# Crystals that contain mercury: calculated density and mean nearest-neighbour distance

Listed here are 11 crystals that contain mercury together with their density and mean nearest-neighbour distance, as calculated in GPAW at the PBE level. Unlike the other columns, the mean atomic mass is fixed by the formula and was not calculated.

```
crystal                    mean atomic mass (u)  density (g/cm³)  mean nearest-neighbour distance (Å)
ZnHgBiI (P3m1)                           150.46             6.67                                2.826
ZnHg4Te4Se (I-4)                         145.71             7.14                                2.704
HgCdTe2 (P-6m2)                          142.05             6.58                                2.822
Hg6TeS5 (P3m1)                           124.29             7.22                                2.621
Zn4Hg5Te6S3 (P1)                         118.12             6.55                                2.587
Li2HgI4 (P-42m)                          103.15             4.43                                2.807
Cd2HgS3 (Imm2)                            86.93             5.49                                2.569
ZnHgS2 (P6_3mc)                           82.52             5.86                                2.416
Zn2HgO3 (P3m1)                            63.22             7.49                                2.022
MnAl9HgMo (P-6m2)                         49.53             4.84                                2.613
NaHgH3 (cubic perovskite)                 45.32             5.89                                2.165
```

In terms of mean nearest-neighbour distance, ZnHgBiI comes top with 2.826 Å and Zn2HgO3 bottom with 2.022 Å. Where the mean atomic mass is higher, the mean nearest-neighbour distance is usually larger too, although the relation is not strict. The tendency does not hold for Hg6TeS5 and Li2HgI4. Although Hg6TeS5 has a higher mean atomic mass (124.29 u, against 103.15 u for Li2HgI4), its mean nearest-neighbour distance of 2.621 Å is smaller than the 2.807 Å of Li2HgI4.

Not all of these crystals need be possible to make. Calculations like these do not decide that, and some exist only on paper.